Crystals that contain iridium: formation energy, mean nearest-neighbour distance and density

Here are the formation energy, mean nearest-neighbour distance and density of 15 crystals that contain iridium, as obtained from PBEsol calculations with VASP 6.6.1.

\begin{tabular}{lrrr}
\hline
crystal & formation energy (eV/atom) & mean nearest-neighbour distance (Å) & density (g/cm³) \\
\hline
Sr2IrS2O2 (I4/mmm) & -1.60 & 2.34 & 6.378 \\
SrCd2IrO6 (Fm-3m) & -0.96 & 2.14 & 6.785 \\
Al4Co2NiIr (Pmm2) & -0.70 & 2.46 & 8.228 \\
IrP2 (P2\_1/c) & -0.79 & 2.26 & 9.333 \\
Al4CoNiIr2 (I4mm) & -0.78 & 2.53 & 10.031 \\
Ti2CuIr (P4/mmm) & -0.48 & 2.64 & 10.251 \\
NiIrGe2 (Pmn2\_1) & -0.39 & 2.40 & 11.395 \\
Cu4AgIr (Pm) & 0.11 & 2.55 & 12.040 \\
Lu4Ag2AuIr (R-3m) & -0.68 & 2.92 & 13.378 \\
PtIr3Si2Ge2 (Pm) & -0.57 & 2.43 & 13.510 \\
LaScIr4 (F-43m) & -0.65 & 2.80 & 14.981 \\
Pt3Ir5WMo7 (Pm) & -0.37 & 2.70 & 16.981 \\
Ir8SiGe3 (Pmm2) & -0.10 & 2.48 & 17.491 \\
RhIr3 (C2/m) & -0.02 & 2.69 & 20.254 \\
NiIr7 (C2/m) & 0.02 & 2.67 & 21.258 \\
\hline
\end{tabular}

There is a tendency for the formation energy to be higher where the density is higher. Pt3Ir5WMo7 and Cu4AgIr go against this: the density of Pt3Ir5WMo7 is higher (16.981 g/cm³ against 12.040 g/cm³), yet its formation energy is lower (−0.37 eV/atom against 0.11 eV/atom).

The comparison of Lu4Ag2AuIr with Ti2CuIr likewise goes against the trend. The density of Lu4Ag2AuIr is higher (13.378 g/cm³ vs. 10.251 g/cm³), yet the formation energy of Lu4Ag2AuIr is lower (−0.68 eV/atom vs. −0.48 eV/atom). Of all entries, Cu4AgIr has the highest formation energy (0.11 eV/atom), while the formation energy of Sr2IrS2O2 is lowest (−1.60 eV/atom).